For 11 crystals with the rutile structure, the table gives the mean nearest-neighbour distance, density and lattice parameter c, as calculated with MACE-MPA-0+D3(BJ) in MACE 0.3.16.

```
crystal,mean nearest-neighbour distance (Å),density (g/cm³),c (Å)
HfO2,2.089,9.27,3.216
GeO2,1.893,6.06,2.900
ZrO2,2.116,5.19,3.287
ZnF2,2.050,4.75,3.168
TeI2,2.992,4.46,3.975
SI2,2.680,4.29,3.695
TiO2,1.953,4.22,2.956
SiO2,1.774,4.16,2.690
TeBr2,2.779,3.88,3.861
BaH2,2.596,3.25,4.405
MgH2,1.891,1.50,3.004
```

The mean nearest-neighbour distance is largest for TeI2 (2.992 Å) and smallest for SiO2 (1.774 Å). Mean nearest-neighbour distance and lattice parameter c mostly rise together: a larger mean nearest-neighbour distance usually means a larger lattice parameter c. Counterexample: TeBr2 and BaH2. Mean nearest-neighbour distance: 2.779 Å and 2.596 Å. Lattice parameter c: 3.861 Å and 4.405 Å. So TeBr2 has the larger mean nearest-neighbour distance and yet the smaller lattice parameter c. Down the group, the mean nearest-neighbour distance has no steady direction: TiO2 1.953 Å, ZrO2 2.116 Å, HfO2 2.089 Å.